The table below lists the density and mean nearest-neighbour distance of 21 crystals that contain bismuth, calculated with PBEsol in ABINIT 10.8.3. The mean atomic mass is taken from the formula of each crystal, not from the calculations.

```
crystal,structure,density (g/cm³),mean atomic mass (u),mean nearest-neighbour distance (Å)
Au2SnBi,P-6m2,12.505,180.41,2.83
LuNiBi,half-Heusler,11.706,147.55,2.73
YPtBi,half-Heusler,11.120,164.32,2.88
AlBiO3,cubic perovskite,8.921,56.79,2.03
LiHf2BiO6,R3,8.691,66.89,2.08
LuAl2BiO6,Fm-3m,8.637,53.39,2.01
AlBiO3,R3c,8.595,56.79,1.98
CaPb2Bi2,P-3m1,8.335,174.49,3.25
Tl2Bi2Te3Se,Cm,8.241,161.06,3.09
TlBiTe2,R-3m,8.216,167.14,3.19
ScBiO3,R3c,7.453,60.39,2.10
CaTaBiO6,F-43m,6.764,58.44,2.06
AlGaBi2,P3m1,6.702,128.67,2.74
BaNaZrBiO6,F-43m,6.420,55.65,2.24
LiTi2BiO6,R3,6.002,40.76,1.94
BaMg2Bi2,P-3m1,5.988,120.78,3.07
Sr3BiN,Pm-3m,5.839,97.17,2.80
Sr2CaBi2,P-3m1,5.621,126.66,3.33
Sr2CaBiN,P4/mmm,5.588,87.66,2.72
V2CuBiO7,C2,5.527,44.22,1.79
K2AuBiI6,Fm-3m,4.960,124.55,3.16
```

As a rule, though with some exceptions, the crystals with the larger mean nearest-neighbour distances also have the higher mean atomic masses. For Sr2CaBi2 (mean nearest-neighbour distance 3.33 Å, mean atomic mass 126.66 u) and Au2SnBi (mean nearest-neighbour distance 2.83 Å, mean atomic mass 180.41 u), the tendency fails: the larger mean nearest-neighbour distance belongs to Sr2CaBi2, yet its mean atomic mass is lower. A similar mean nearest-neighbour distance does not mean a similar mean atomic mass here: Au2SnBi and Sr3BiN have mean nearest-neighbour distances of 2.83 Å and 2.80 Å, but mean atomic masses of 180.41 u and 97.17 u. Of all entries, V2CuBiO7 has the smallest mean nearest-neighbour distance at 1.79 Å, and Sr2CaBi2 the largest at 3.33 Å.